Calculated net spin moment per atom and band gap for sheets that contain manganese

Here I have collected net spin moment per atom and band gap for 11 sheets that contain manganese. All values were calculated with LDA, using GPAW. Before these calculations, all structures were relaxed with rev-vdW-DF2.

```
crystal           form  net moment per atom (μB)  band gap (eV)
Mn2AsPS6  single layer                     0.400           0.18
MnPS3         2 layers                     0.965           0.00
MnSeS     single layer                     0.881           0.00
MnCl2         3 layers                     1.667           1.19
MnSnP2S6  single layer                     0.500           0.94
MnH2O2    single layer                     1.000           0.00
TiMnI6    single layer                     0.625           0.28
MnPSe3        2 layers                     0.904           0.00
MnFeP2S6      2 layers                     0.789           0.00
MnZnBr4       2 layers                     0.833           1.09
MnI2          2 layers                     1.667           0.72
```

Band gap and net spin moment per atom do not appear to be connected in any clear way here.